For 20 crystals with the fluorite structure, the lattice parameters a were calculated with LDA, using VASP. The results are collected in the following table. The column with the mean atomic mass did not come from the calculations but from the formulas.

```
crystal  mean atomic mass (u)  a (Å)
TiTe2                  101.02   6.71
ZnRe2                  145.93   5.69
TiH2                    16.63   4.35
ZrH2                    31.08   4.74
CoSi2                   38.37   5.28
PtSe2                  117.67   6.17
LuH2                    59.00   4.92
NiSi2                   38.29   5.35
CdF2                    50.14   5.31
MgI2                    92.70   7.33
SnO2                    50.24   5.04
BaF2                    58.44   6.09
CeO2                    57.37   5.36
MgH2                     8.77   4.66
CrO2                    28.00   4.61
PbO2                    79.73   5.28
ZrO2                    41.07   5.03
CaF2                    26.02   5.33
SiTe2                   94.43   6.80
PbF2                    81.73   5.81
```

The values of the lattice parameter a spanned the range between TiH2, with 4.35 Å, and MgI2, with 7.33 Å. Where the mean atomic mass was higher, the lattice parameter a was mostly larger too. This did not hold for LuH2 and NiSi2. The mean atomic mass of LuH2 was higher (59.00 u against 38.29 u), while its lattice parameter a was smaller (4.92 Å against 5.35 Å). The 4 crystals that contain hydrogen had a mean lattice parameter a of 4.67 Å, the others one of 5.70 Å.